For 11 crystals of space group P3m1, we calculated the minimum direct gap and effective electron mass with r2SCAN, using VASP. The results are collected in the table below. We used structures that had previously been relaxed with r2SCAN+rVV10.

```json
[
  {"crystal": "GeBiSb3S7", "minimum direct gap (eV)": 0.677, "electron mass (mₑ)": 0.2},
  {"crystal": "GeBiSb3Se7", "minimum direct gap (eV)": 0.344, "electron mass (mₑ)": 0.2},
  {"crystal": "MgPbS2", "minimum direct gap (eV)": 1.818, "electron mass (mₑ)": 0.5},
  {"crystal": "GeBi3SbSe7", "minimum direct gap (eV)": 0.531, "electron mass (mₑ)": 0.2},
  {"crystal": "GeBi3SbTe7", "minimum direct gap (eV)": 0.659, "electron mass (mₑ)": 0.2},
  {"crystal": "GeBiSb3Te7", "minimum direct gap (eV)": 0.462, "electron mass (mₑ)": 0.2},
  {"crystal": "HgPbS2", "minimum direct gap (eV)": 1.154, "electron mass (mₑ)": 0.2},
  {"crystal": "GeBi3SbS7", "minimum direct gap (eV)": 0.849, "electron mass (mₑ)": 0.3},
  {"crystal": "Ge3Te2Se", "minimum direct gap (eV)": 0.728, "electron mass (mₑ)": 0.2},
  {"crystal": "MgZrGe2O5", "minimum direct gap (eV)": 1.498, "electron mass (mₑ)": 0.7},
  {"crystal": "ZnPbS2", "minimum direct gap (eV)": 1.735, "electron mass (mₑ)": 0.4}
]
```

The minimum direct gap and the effective electron mass largely go together in this set: a larger minimum direct gap usually comes with a larger effective electron mass. MgPbS2 and MgZrGe2O5 run against this pattern. MgPbS2 has the larger minimum direct gap (1.818 eV vs. 1.498 eV), and still its effective electron mass, 0.5 mₑ, is smaller than the 0.7 mₑ found for MgZrGe2O5. The mean minimum direct gap is 1.569 eV among the 3 entries that contain lead and 0.719 eV among those that do not.